# Computed values for point defects in crystals that contain phosphorus: defect formation energy, maximum shift of a host atom and outward shift of the neighbours

Using PET-MAD-S 1.6+D3(BJ) as implemented in UPET, the defect formation energy, maximum shift of a host atom and outward shift of the neighbours were computed for 9 point defects in crystals that contain phosphorus. The table summarizes these values.

| crystal | crystal structure | defect | defect formation energy (eV) | max. shift of a host atom (Å) | mean outward shift of neighbours (Å) |
|---|---|---|---|---|---|
| WMoP2Cl2 | P3m1 | Mo-on-W antisite, +2.25% biaxial strain in the (0001) plane, cell of 24 atoms | −0.37 | 0.0 | 0.0 |
| Al3In2As3P2 | R3m | P-on-As antisite (site 2 of 3), cell of 30 atoms | −0.09 | 0.1 | −0.1 |
| Al3Ga2P5 | Imm2 | Ga-on-Al antisite (site 1 of 2), cell of 30 atoms | 0.40 | 0.0 | 0.0 |
| NbP | I4_1md | Nb vacancy, cell of 35 atoms | 1.24 | 0.1 | −0.1 |
| Al2Ga2SbP3 | R3m | Sb vacancy, cell of 31 atoms | 2.02 | 0.5 | −0.3 |
| Al2Ga4As3P3 | P1 | P-on-Ga antisite (site 2 of 4), cell of 36 atoms | 2.62 | 0.1 | −0.1 |
| AlGa2As2P | P3m1 | Ga-on-As antisite (next to 3 Al and 1 Ga), cell of 24 atoms | 3.01 | 0.1 | 0.0 |
| Al4SbAs2P | P-42m | As vacancy, cell of 63 atoms | 3.53 | 0.6 | −0.3 |
| In4As3P | Amm2 | In vacancy (next to 4 As), cell of 31 atoms | 3.86 | 0.3 | −0.3 |

A higher defect formation energy usually goes together with a larger maximum shift of a host atom in this table. A case that does not fit is that of the Ga-on-As antisite in AlGa2As2P and the Sb vacancy in Al2Ga2SbP3. The defect formation energy is 3.01 eV for the Ga-on-As antisite in AlGa2As2P and 2.02 eV for the Sb vacancy in Al2Ga2SbP3, and the maximum shift of a host atom is 0.1 Å and 0.5 Å, so the crystal with the higher defect formation energy here has the smaller maximum shift of a host atom. The 5 crystals that contain arsenic have a mean defect formation energy of 2.59 eV, compared with 0.82 eV for the others. All defects considered here are neutral. Their energies are given for atoms exchanged with the pure elements.